Here are the electron affinity, band gap and ionisation energy of 20 sheets that contain tin. None of these values is taken from experiment: each comes from my own LDA calculation in VASP 6.6.1. All structures were first relaxed with PBE+D3(BJ), and I used them as they were.

| crystal | form | electron affinity (eV) | band gap (eV) | ionisation energy (eV) |
|---|---|---|---|---|
| ZrHfSnSe6 | 2 layers | 5.702 | 0.2 | 5.915 |
| PtSnSe2S2 | 2 layers | 5.228 | 0.7 | 5.905 |
| ZrHfSn2S8 | 2 layers | 5.634 | 1.1 | 6.737 |
| PtSnS4 | 3 layers | 5.168 | 1.0 | 6.135 |
| TiSn4S10 | single layer | 6.091 | 0.5 | 6.607 |
| SnS2 | 5 layers | 5.547 | 1.2 | 6.743 |
| PtSnSe4 | single layer | 4.923 | 0.7 | 5.635 |
| ZrSn3S8 | 2 layers | 6.169 | 0.6 | 6.745 |
| HfSnS4 | single layer | 6.521 | 0.2 | 6.690 |
| SnO | single layer | 2.731 | 2.9 | 5.665 |
| Sn3Se2S4 | 2 layers | 5.541 | 1.0 | 6.588 |
| HfSn2SeS5 | 2 layers | 5.874 | 0.4 | 6.251 |
| ZrSn2S6 | single layer | 5.932 | 0.8 | 6.754 |
| TiSnSe4 | 2 layers | 5.672 | 0.0 | 5.705 |
| Zr2PtSnS8 | 2 layers | 5.538 | 1.0 | 6.559 |
| Hf2TiSnS8 | single layer | 5.977 | 0.5 | 6.515 |
| TiSn2S6 | 2 layers | 6.178 | 0.4 | 6.532 |
| ZrSn3Se8 | 2 layers | 5.989 | 0.2 | 6.190 |
| Pt2SnSe6 | single layer | 4.705 | 0.9 | 5.630 |
| SnSe2 | 3 layers | 5.580 | 0.5 | 6.118 |

Crystals with a larger band gap mostly have a smaller electron affinity. The tendency does not hold for ZrSn3S8 and TiSnSe4: although the band gap of ZrSn3S8 (0.6 eV) is larger than that of TiSnSe4 (0.0 eV), the electron affinity of ZrSn3S8 (6.169 eV) is larger than that of TiSnSe4 (5.672 eV). Of the crystals in the table, 13 contain sulfur. Their mean electron affinity is 5.800 eV, against 5.043 eV for the remaining ones.